We start from 10 crystals of space group C2/m. For each of them the table gives the formation energy, shear modulus and Poisson's ratio, calculated at the MACE-MPA-0+D3(BJ) level with MACE.

```
crystal,formation energy (eV/atom),shear modulus (GPa),Poisson's ratio
Mg2SiGeO6,-2.5424,94.4,0.29
Zr3GeO8,-3.0703,86.8,0.30
ScAl2Ag3O6,-2.2172,62.9,0.32
LaLuO3,-3.7252,41.7,0.36
LaTaSn2O6,-2.5175,38.4,0.32
LaTaPb2O6,-2.5284,37.4,0.36
LaAlAg2O4,-2.0566,35.9,0.36
HfSn2S6,-0.9088,25.3,0.27
Ba2Cu2O3,-1.7476,14.1,0.36
Mg2BrCl3,-2.0167,11.8,0.25
```

The formation energy is highest for HfSn2S6, at -0.9088 eV/atom, and lowest for LaLuO3, at -3.7252 eV/atom. In most cases, the crystal with the higher shear modulus has the lower formation energy. A counterexample is found in Mg2SiGeO6 and LaLuO3: 94.4 GPa against 41.7 GPa in shear modulus, so Mg2SiGeO6 has the higher shear modulus, but -2.5424 eV/atom against -3.7252 eV/atom in formation energy, so its formation energy is higher.